## Distance to the site's neighbours and substitution energy of silver-doped crystals that contain oxygen

Table below has 6 silver-doped crystals that contain oxygen. Columns: distance to the site's neighbours and substitution energy. All values calculated with SevenNet-l3i5 in SevenNet.

| crystal | crystal structure | defect | mean distance to neighbours (Å) | substitution energy (eV) |
|---|---|---|---|---|
| NaLiAl2O4 | C2/m | Ag-doped, cell of 32 atoms | 2.3702 | 3.62 |
| Mg3Zn5O8 | P3m1 | Ag-doped, cell of 48 atoms | 2.3026 | 3.59 |
| MgTa2O6 | P4_2/mnm | Ag-doped, cell of 36 atoms | 2.2703 | 6.40 |
| GeO2 | P4_2/mnm | Ag-doped, −2% biaxial strain in the (001) plane, cell of 24 atoms | 2.0351 | 7.07 |
| SiO2 | P4_2/mnm | Ag-doped, cell of 24 atoms | 2.0249 | 10.66 |
| Si3GeO8 | C2 | Ag-doped, cell of 24 atoms | 1.9936 | 10.86 |

Substitution energy and distance to the site's neighbours tend to move in opposite directions here. There are exceptions. One case that does not fit: Ag-doped NaLiAl2O4 against Ag-doped Mg3Zn5O8. The substitution energy of Ag-doped NaLiAl2O4 is higher (3.62 eV against 3.59 eV). Its distance to the site's neighbours is larger (2.3702 Å against 2.3026 Å). The distance to the site's neighbours of Ag-doped NaLiAl2O4 is the largest here, 2.3702 Å. That of Ag-doped Si3GeO8 is the smallest, 1.9936 Å.

All defects here are neutral. Energies refer to exchange of atoms with the pure elements.